### Crystals of space group Cm: effective hole mass, effective electron mass and minimum direct gap

Here we have calculated the effective hole mass, effective electron mass and minimum direct gap for 12 crystals of space group Cm, using mBJ as the method and VASP 6.6.1 as the program, and collected the results in a table. Before these calculations, the crystal structures had already been relaxed with a different method, PBE.

| crystal | hole mass (mₑ) | electron mass (mₑ) | minimum direct gap (eV) |
|---|---|---|---|
| Al2GaIn2Sb5 | 0.13 | 0.06 | 0.8 |
| AlGa6Sb2As5 | 0.16 | 0.07 | 0.8 |
| Ga5Sb2As2P | 0.14 | 0.07 | 0.8 |
| Ga4SbAsP2 | 0.20 | 0.12 | 0.9 |
| Cd3TeSeS | 0.41 | 0.19 | 1.2 |
| Al2GaIn2N5 | 1.07 | 0.23 | 2.0 |
| Zn2GaIn3O8 | 1.62 | 0.31 | 2.4 |
| AlGaO3 | 4.09 | 0.39 | 5.1 |
| Al3InO6 | 3.42 | 0.42 | 5.1 |
| TaNbSe5 | 1.19 | 1.01 | 0.9 |
| Ti2SnPb3O9 | 0.79 | 1.23 | 2.9 |
| HfSiN2O | 3.04 | 1.64 | 4.6 |

The effective electron mass and the effective hole mass generally go up together here: where the effective electron mass is larger, the effective hole mass is usually larger too. We should not expect the rule to hold for every pair. For Ti2SnPb3O9 and Zn2GaIn3O8, the effective electron mass values are 1.23 mₑ and 0.31 mₑ, so Ti2SnPb3O9 has the larger one, but the effective hole mass values are 0.79 mₑ and 1.62 mₑ, and the effective hole mass of Ti2SnPb3O9 is smaller. Of all the crystals listed, HfSiN2O has the largest effective electron mass (1.64 mₑ) and Al2GaIn2Sb5 the smallest (0.06 mₑ).